The basal-plane product of resistivity and mean free path and longitudinal speed of sound of some crystals that contain tungsten

Below are 7 crystals that contain tungsten. Their basal-plane product of resistivity and mean free path and longitudinal speed of sound come from calculations with PBEsol in the unnamed plane-wave code.

| crystal | structure | basal-plane product of resistivity and mean free path (×10⁻¹⁶ Ω m²) | longitudinal speed of sound (km/s) |
|---|---|---|---|
| TaNbW2 | P4/mmm | 6.8 | 4.8 |
| RuWN2 | P3m1 | 9.9 | 5.9 |
| Ta2WN3 | P-6m2 | 10.6 | 6.5 |
| TaWSi2Ge2 | P4mm | 16.3 | 6.1 |
| TaW2Mo3 | P4/mmm | 7.9 | 5.6 |
| Ti2Ru3W | P4/mmm | 9.3 | 6.1 |
| TaWMoP3 | P-6 | 20.3 | 6.4 |

In most cases, a larger basal-plane product of resistivity and mean free path goes with a higher longitudinal speed of sound. There may be exceptions. Compare RuWN2 with Ti2Ru3W. The basal-plane product of resistivity and mean free path is larger for RuWN2 (9.9 ×10⁻¹⁶ Ω m²) than for Ti2Ru3W (9.3 ×10⁻¹⁶ Ω m²). But the longitudinal speed of sound of RuWN2 (5.9 km/s) is lower than that of Ti2Ru3W (6.1 km/s).